**Table of calculated density, elastic constant C12 and elastic constant C44 for crystals that contain titanium**

Calculations with MACE at the MACE-MPA-0 level yielded the density, elastic constant C12 and elastic constant C44 reported below for 7 crystals that contain titanium.

| crystal | structure | density (g/cm³) | C12 (GPa) | C44 (GPa) |
|---|---|---|---|---|
| Ti3NiSi8 | Pm-3m | 3.596 | 86 | 23 |
| MgTiO3 | cubic perovskite | 3.504 | 99 | 57 |
| Ti3Al | Fm-3m | 4.362 | 113 | 73 |
| Ti2Ru2AsP | P-6 | 7.722 | 134 | 74 |
| LaTiAl2O6 | P4/mmm | 5.398 | 139 | 96 |
| HfTi4Al2N7 | R3m | 6.400 | 147 | 139 |
| Ti2ZnCuO6 | R3 | 5.029 | 197 | 24 |

The density ranges from 3.504 g/cm³ for MgTiO3 to 7.722 g/cm³ for Ti2Ru2AsP. The density and the elastic constant C44 tend to increase together, so that crystals whose density is higher mostly show a higher elastic constant C44. This trend does not hold for every pair, however. Of Ti3NiSi8 and MgTiO3, Ti3NiSi8 has the higher density (3.596 g/cm³ against 3.504 g/cm³), yet its elastic constant C44 (23 GPa) is lower than that of MgTiO3 (57 GPa).